The table collects the calculated maximum atomic spin moments of 7 crystals that contain nickel, obtained with PBEsol as implemented in SIESTA. No calculation is required for the mean atomic mass, which is determined by the formula.

\begin{tabular}{lrrr}
\hline
crystal & structure & max. spin moment of an atom (μB) & mean atomic mass (u) \\
\hline
Mn3Ni8Pt & C2/m & 3.056 & 69.12 \\
Fe2NiB & I-4 & 1.973 & 45.30 \\
LiNiO2 & P4/mmm & 0.117 & 24.41 \\
Fe3NiP2 & Pmn2\_1 & 1.583 & 48.03 \\
Fe2Ni & CdI2 type & 2.484 & 56.79 \\
ScInNiO4 & I4mm & 0.369 & 40.35 \\
Fe9NiPd2 & P4/mmm & 2.853 & 64.51 \\
\hline
\end{tabular}

In most cases, the mean atomic mass is higher where the maximum atomic spin moment is larger. An exception to this tendency is provided by Fe2NiB and Fe3NiP2: Fe2NiB has the larger maximum atomic spin moment of the two (1.973 μB against 1.583 μB), yet its mean atomic mass (45.30 u) is lower than that of Fe3NiP2 (48.03 u). Values of the maximum atomic spin moment range from 0.117 μB for LiNiO2 to 3.056 μB for Mn3Ni8Pt.